Computed bulk moduli across crystals that contain tin

This table collects calculated bulk moduli for 7 crystals that contain tin, obtained with PBEsol in the unnamed plane-wave code. Unlike the other columns, the mean atomic mass comes directly from the formula, not from the calculations.

| crystal | structure | mean atomic mass (u) | bulk modulus (GPa) |
|---|---|---|---|
| Cu3Sn | Fm-3m | 77.3 | 130 |
| SnClF | Pnma | 57.7 | 14 |
| SnS | F-43m | 75.4 | 36 |
| PtSn2 | Fm-3m | 144.2 | 106 |
| Ni3Sn4 | C2/m | 93.0 | 115 |
| SnCl | P6_3mc | 77.1 | 37 |
| Au5Sn | R32 | 183.9 | 146 |

Most crystals with a higher bulk modulus also show a higher mean atomic mass, although the pattern is not strict. The tendency does not hold for Cu3Sn and PtSn2. With 130 GPa against 106 GPa, Cu3Sn leads in bulk modulus, while its mean atomic mass of 77.3 u is lower than the 144.2 u of PtSn2.